Computed work function and maximum atomic spin moment for films with (001) faces that contain nickel

For 9 films with (001) faces that contain nickel, the table gives the work function and maximum atomic spin moment as PBEsol calculations in GPAW 26.7.0 yield them.

| crystal | crystal structure | film | work function (eV) | max. spin moment of an atom (μB) |
|---|---|---|---|---|
| NiCu(001) | C2/m | 11.5 Å | 4.451 | 0.3 |
| Ni2Cu2Ru(001) | C2/m | 4.1 Å | 4.510 | 0.7 |
| Ni(001) | fcc | 8.7 Å | 5.064 | 0.8 |
| Ni5Pd(001) | P2/m | 12.2 Å | 5.208 | 0.8 |
| Ni2Pt(001) | P2/m | 6.3 Å | 5.364 | 0.9 |
| CoNi2H3(001) | – | 11 Å, Co at the surface | 4.936 | 1.3 |
| Co3Ni2(001) | C2/m | 3.9 Å | 4.534 | 1.8 |
| FeNi2Ru(001) | – | 8 Å, Ru at the surface | 4.865 | 2.6 |
| FeNi(001) | – | 9 Å, Fe at the surface | 4.648 | 2.8 |

The work function ranges from 4.451 eV for NiCu(001) to 5.364 eV for Ni2Pt(001). Across the table, the work function and the maximum atomic spin moment appear unrelated. Ni2Cu2Ru(001) and Co3Ni2(001) have nearly the same work function, 4.510 eV and 4.534 eV, but their maximum atomic spin moment differs clearly: 0.7 μB against 1.8 μB.